The table below listed the density of states near the Fermi level and maximum atomic spin moment of 9 point defects in crystals that contain niobium, all calculated with PBE+D3(BJ) in the unnamed code.

```
crystal   crystal structure                                                              defect  DOS within 0.4 eV of the Fermi level (states/eV per atom)  max. spin moment of an atom (μB)
NbWSeS3                P3m1                                          Cr-doped, cell of 24 atoms                                                       0.30                              1.32
HfNbS4                P-3m1                                           V-doped, cell of 24 atoms                                                       0.32                              1.41
NbWS4                 P-6m2                                           V-doped, cell of 24 atoms                                                       0.34                              0.63
NbVW2S8                Pmm2                           S vacancy (site 3 of 4), cell of 23 atoms                                                       0.38                              0.62
NbWTeSe3               P3m1                                           V-doped, cell of 24 atoms                                                       0.39                              1.12
NbVSnS6                  Cm                  S vacancy (next to 2 Sn and 1 V), cell of 26 atoms                                                       0.45                              0.74
NbSbS4                P-6m2                                          Ti-doped, cell of 24 atoms                                                       0.53                              0.28
Nb3VSe8                P3m1                          Nb vacancy (site 3 of 3), cell of 35 atoms                                                       0.64                              0.84
LuNbSe4               P-6m2  Ti-doped, −1% biaxial strain in the (0001) plane, cell of 24 atoms                                                       0.74                              0.05
```

On the whole, the maximum atomic spin moment was smaller where the density of states near the Fermi level was higher. For the Nb vacancy in Nb3VSe8 compared with the S vacancy in NbVW2S8, the tendency was reversed. The density of states near the Fermi level was 0.64 states/eV per atom against 0.38 states/eV per atom, while the maximum atomic spin moment was 0.84 μB against 0.62 μB, so the Nb vacancy in Nb3VSe8 had the higher density of states near the Fermi level and still the larger maximum atomic spin moment. At one end of the range stood Ti-doped LuNbSe4, with a density of states near the Fermi level of 0.74 states/eV per atom, the highest density of states near the Fermi level in the table. At the other end stood Cr-doped NbWSeS3, with 0.30 states/eV per atom. For the 6 entries that contain sulfur, the mean density of states near the Fermi level came to 0.39 states/eV per atom, whereas the other entries gave 0.59 states/eV per atom.